The following table gives calculated Debye temperature and formation energy for 8 crystals of three elements. The calculations used TPSS and were carried out in VASP.

```
crystal                   elastic Debye temperature (K)  formation energy (eV/atom)
MgAgSn (half-Heusler)                             221.5                      -0.141
KPbF3 (cubic perovskite)                          215.0                      -2.425
TaFeSb (half-Heusler)                             368.0                      -0.250
NaLiCl2 (P4/mmm)                                  352.4                      -1.822
V4CN3 (Pm-3m)                                     860.2                      -0.922
Al4SbAs3 (P-43m)                                  355.9                      -0.371
LiRuN (P6_3mc)                                    345.6                      -0.002
HfTeF2 (P4/mmm)                                   297.3                      -2.469
```

The highest Debye temperature in the table belongs to V4CN3, and the lowest Debye temperature belongs to KPbF3. In this table, Debye temperature and formation energy show no clear relation to each other.